Table of density, band gap and volume per atom for crystals of space group Imm2

For 15 crystals of space group Imm2, the density, band gap and volume per atom were calculated with r2SCAN, using VASP. The results are given in the table below.

<table>
<tr><th>crystal</th><th>density (g/cm³)</th><th>band gap (eV)</th><th>volume per atom (Å³)</th></tr>
<tr><td>Al3SbP2</td><td>3.2</td><td>1.0</td><td>23.129</td></tr>
<tr><td>Al3AsPN</td><td>3.3</td><td>0.9</td><td>17.069</td></tr>
<tr><td>Li2GeSe3</td><td>3.8</td><td>0.9</td><td>23.518</td></tr>
<tr><td>Al3SbAs2</td><td>3.9</td><td>1.4</td><td>24.932</td></tr>
<tr><td>Al3SbN2</td><td>4.4</td><td>0.0</td><td>14.389</td></tr>
<tr><td>MgZn2O3</td><td>4.7</td><td>2.0</td><td>11.832</td></tr>
<tr><td>Ge2Sn</td><td>5.5</td><td>0.0</td><td>26.712</td></tr>
<tr><td>Ga5As3N2</td><td>5.7</td><td>0.0</td><td>17.568</td></tr>
<tr><td>AlIn2N3</td><td>6.0</td><td>0.9</td><td>13.671</td></tr>
<tr><td>In3SbN2</td><td>6.7</td><td>0.0</td><td>20.470</td></tr>
<tr><td>BiSb3Te4Se2</td><td>6.7</td><td>0.0</td><td>30.669</td></tr>
<tr><td>TiVMoN3</td><td>6.9</td><td>0.0</td><td>9.463</td></tr>
<tr><td>HfTiS2</td><td>7.5</td><td>0.0</td><td>16.071</td></tr>
<tr><td>NiCuRu</td><td>10.3</td><td>0.0</td><td>11.955</td></tr>
<tr><td>Ti2VW3N6</td><td>11.2</td><td>0.0</td><td>9.697</td></tr>
</table>

The table shows a tendency for the density to be lower in crystals whose band gap is larger. An exception is found in MgZn2O3 and Al3AsPN: although the band gap of MgZn2O3 is larger (2.0 eV against 0.9 eV), its density is higher than that of Al3AsPN (4.7 g/cm³ against 3.3 g/cm³). Calculations of this sort leave open whether all these crystals can be made. Some of them have so far existed only on paper.